### Computed change in volume per atom and substitution energy for iodine-doped crystals

The following table holds change in volume per atom and substitution energy of 18 iodine-doped crystals, as computed with PBE+D3(BJ) in VASP.

```
crystal	crystal structure	defect	change in volume (%)	substitution energy (eV)
NbSeS	P-6m2	I-doped, cell of 24 atoms	2.15	-0.3
IrTe2	CdI2 type	I-doped, cell of 27 atoms	0.51	-0.1
ZrHf3Se8	P-3m1	I-doped, cell of 36 atoms	0.91	0.3
Hf2TeSe3	P3m1	I-doped, cell of 24 atoms	1.75	0.3
Ga4TeSe2S	P3m1	I-doped, cell of 32 atoms	-0.30	0.4
ZrSnS4	P3m1	I-doped, cell of 36 atoms	2.79	0.5
Nb2W2Te3Se5	P3m1	I-doped, cell of 36 atoms	-0.33	0.5
TiMoSe4	P-6m2	I-doped, cell of 24 atoms	1.11	0.6
Se	P3_121	I-doped, cell of 27 atoms	1.76	0.7
WMo3Te4Se4	P3m1	I-doped, cell of 36 atoms	-0.03	0.7
TaPt2Se2S4	P-3m1	I-doped, cell of 36 atoms	1.85	0.7
InSe	P-6m2	I-doped, cell of 32 atoms	1.77	0.8
W4Te3Se5	P3m1	I-doped, cell of 36 atoms	-0.24	0.9
Pt3SnSe2S6	P3m1	I-doped, cell of 36 atoms	1.70	0.9
TaWSe2S2	P3m1	I-doped, cell of 24 atoms	0.14	1.0
GaInSeS	R3m	I-doped, cell of 28 atoms	2.25	1.3
ReMo3S8	Pmm2	I-doped, cell of 24 atoms	7.04	1.5
W2TeSe3	P-3m1	I-doped, cell of 36 atoms	1.03	1.7
```

For this set, knowing the substitution energy tells us little about the change in volume per atom. Among these crystals, 15 contain selenium. Their change in volume per atom averages 1.03 %, while the rest average 3.45 %.

We treat the defects as neutral and take their energies for atoms exchanged with the pure elements.